## Fermi velocity and volume per atom calculated for crystals that contain aluminium

Calculations with PBE in GPAW 26.7.0 give the Fermi velocity and volume per atom of the 9 crystals that contain aluminium listed in the table below.

| crystal | structure | mean Fermi velocity (×10⁵ m/s) | volume per atom (Å³) |
|---|---|---|---|
| AlTlNi2 | P4/mmm | 6.487 | 14.5 |
| AlCoCu2 | Cmmm | 3.310 | 12.3 |
| TiAl2Ag | P-6m2 | 3.701 | 16.6 |
| TiNbAl2 | I4/mmm | 3.904 | 16.5 |
| TiAlAgRu | F-43m | 3.645 | 15.3 |
| AlGaNi2 | P4/mmm | 6.844 | 12.3 |
| Ti2AlMo | Heusler | 3.094 | 16.0 |
| AlCo2Cu | P-6m2 | 2.028 | 12.0 |
| AlIr2W | P4/mmm | 7.494 | 14.4 |

The largest volume per atom in the table belongs to TiAl2Ag (16.6 Å³), the smallest to AlCo2Cu (12.0 Å³). For the crystals at hand, the Fermi velocity does not follow the volume per atom in any recognisable way. Taking the 4 crystals that contain titanium on their own, we find a mean volume per atom of 16.1 Å³. For the remaining crystals the mean is 13.1 Å³.